### Densities of states near the Fermi level of crystals that contain oxygen from calculation

For 7 crystals that contain oxygen, the following table gives the densities of states near the Fermi level. These values come from calculations with LDA, carried out in GPAW 26.7.0. Before these calculations, the crystal structures had been relaxed with a different method, namely r2SCAN+D3(BJ). Mean atomic mass is included for comparison, but it comes from the formula and not from the calculations.

```
crystal    structure  DOS within 0.2 eV of the Fermi level (states/eV per atom)  mean atomic mass (u)
SnO           P4/nmm                                                        0.0                 67.35
Hg2GeSnO5       P3m1                                                        0.2                 74.72
VClO            Pmmn                                                        1.0                 34.13
CuSnO2          P4mm                                                        0.5                 53.56
CuSn3O4         P4mm                                                        0.2                 60.46
TiClO           Pmmn                                                        0.5                 33.11
CuO2            Cmcm                                                        0.9                 31.85
```

The density of states near the Fermi level ranges from 0.0 states/eV per atom for SnO up to 1.0 states/eV per atom for VClO, so these two crystals mark the lowest and the highest density of states near the Fermi level in the table. The table suggests that the mean atomic mass runs against the density of states near the Fermi level, so that a higher density of states near the Fermi level generally goes along with a lower mean atomic mass. Compare Hg2GeSnO5 with SnO: Hg2GeSnO5 has the higher density of states near the Fermi level, 0.2 states/eV per atom against 0.0 states/eV per atom, while its mean atomic mass of 74.72 u is higher than the 67.35 u of SnO.